The table below lists the maximum shift of a host atom and defect formation energy of 14 point defects in crystals that contain platinum, all calculated with SevenNet-0 in SevenNet 0.13.0.

```
crystal,crystal structure,defect,max. shift of a host atom (Å),defect formation energy (eV)
Cs2PtCl6,Fm-3m,"Pt vacancy, cell of 35 atoms",2.0,4.09
Li2PtSb,F-43m,"Sb vacancy, cell of 31 atoms",0.9,0.97
Pt4Si3Ge,Pmc2_1,"Pt interstitial, cell of 33 atoms",0.7,0.65
TiPtGe,R3m,"O interstitial, −0.5% biaxial strain in the (111) plane, cell of 25 atoms",0.3,-0.18
Hf2AlPt2Sb,I-42d,"Hf-on-Pt antisite, cell of 24 atoms",0.3,4.47
Pt,fcc,"N interstitial, cell of 28 atoms",0.2,1.88
Cu3Pt,Cu3Au type,"O interstitial, cell of 33 atoms",0.2,-0.07
YPt2Si2,P4/nmm,"Si vacancy (4-fold site), cell of 29 atoms",0.1,1.07
Ni2PdPt,Pmmm,"Pt vacancy, cell of 31 atoms",0.1,1.91
VPtSi,half-Heusler,"V vacancy, cell of 23 atoms",0.1,0.59
CuPt,R-3m,"Cu vacancy, cell of 31 atoms",0.0,1.10
CuPt3,Cu3Au type,"Cu-on-Pt antisite, cell of 32 atoms",0.0,0.27
ScPtSb,half-Heusler,"Sc vacancy, cell of 23 atoms",0.0,3.06
Ti2Pt2SiGe,R3m,"Ti vacancy (site 1 of 2), cell of 23 atoms",0.0,2.05
```

There is no evident pattern connecting the defect formation energy with the maximum shift of a host atom among these crystals. The highest defect formation energy belongs to the Hf-on-Pt antisite in Hf2AlPt2Sb (4.47 eV), while the O interstitial in TiPtGe has the lowest (-0.18 eV). On average, the defect formation energy is 2.83 eV for the 3 crystals that contain antimony and 1.21 eV for the remaining ones.